**Density, formation energy and volume per atom of crystals of space group Amm2**

Below are density, formation energy and volume per atom for 13 crystals of space group Amm2. The values come from MACE-MPA-0+D3(BJ) calculations run in MACE. Mean atomic masses come from the formulas, not from the calculations.

```
crystal     mean atomic mass (u)  density (g/cm³)  formation energy (eV/atom)  volume per atom (Å³)
AlB5P2N4                      17            2.416                       -0.42                  11.4
BaTiO3                        47            5.916                       -3.32                  13.1
MgSnO2                        44            5.365                       -1.86                  13.5
KYHf2O6                       58            6.998                       -3.45                  13.8
KScHf2O6                      54            6.457                       -3.34                  13.8
KLaHf2O6                      63            7.561                       -3.54                  13.9
Al2InBN4                      29            3.506                       -0.17                  13.9
Sr2ZrHfO6                     54            6.279                       -3.52                  14.3
ZrSnPb2O6                     72            8.279                       -2.13                  14.4
KScZr2O6                      36            4.160                       -3.20                  14.5
CsNbO3                        55            4.813                       -2.48                  18.9
La2I3Cl3                      96            4.987                       -2.27                  31.8
NaGa2AgBr8                    76            3.714                       -1.12                  33.9
```

- Density and formation energy tend to move in opposite directions. A higher density usually comes with a lower formation energy.
- Against the trend, ZrSnPb2O6 has a higher density than BaTiO3, 8.279 g/cm³ against 5.916 g/cm³, and a formation energy that is higher, -2.13 eV/atom against -3.32 eV/atom.
- Al2InBN4 has the highest formation energy in the table, -0.17 eV/atom. KLaHf2O6 has the lowest, -3.54 eV/atom.